The following values are calculated, not measured: minimum direct gap and surface energy for 11 films that contain tin, obtained with PBEsol in VASP.

| crystal | crystal structure | film | minimum direct gap (eV) | surface energy (J/m²) |
|---|---|---|---|---|
| Si4Ge2SnC3(100) | I-4m2 | 3.5 Å | 0.17 | 0.93 |
| PbSnS2(110) | P4/mmm | 8.7 Å | 0.24 | 0.32 |
| CdSnSb2(11-20) | P3m1 | 9.2 Å | 0.40 | 0.35 |
| Si3GeSnC3(11-20) | R3m | 6.7 Å | 0.47 | 1.17 |
| SnSeS(110) | Imma | 8.0 Å | 0.68 | 0.33 |
| GeSn2Te2S(11-20) | P3m1 | 8.4 Å | 0.76 | 0.28 |
| Cs2SnBr6(111) | Fm-3m | 12.5 Å | 1.53 | 0.07 |
| ZnSnO3(001) | C2/m | 5.9 Å | 2.06 | 0.73 |
| BaSrTiSnO6(100) | I-4 | 8.5 Å | 2.41 | 1.14 |
| SnSiO4(100) | I-4 | 5.3 Å | 2.59 | 0.57 |
| Cs2SnF6(11-20) | P-3m1 | 9.4 Å | 5.19 | 0.27 |

Comparing the surface energy with the minimum direct gap across the table, no consistent relation emerges. Of the crystals listed, Si3GeSnC3(11-20) has the highest surface energy, at 1.17 J/m², while Cs2SnBr6(111) has the lowest, at 0.07 J/m².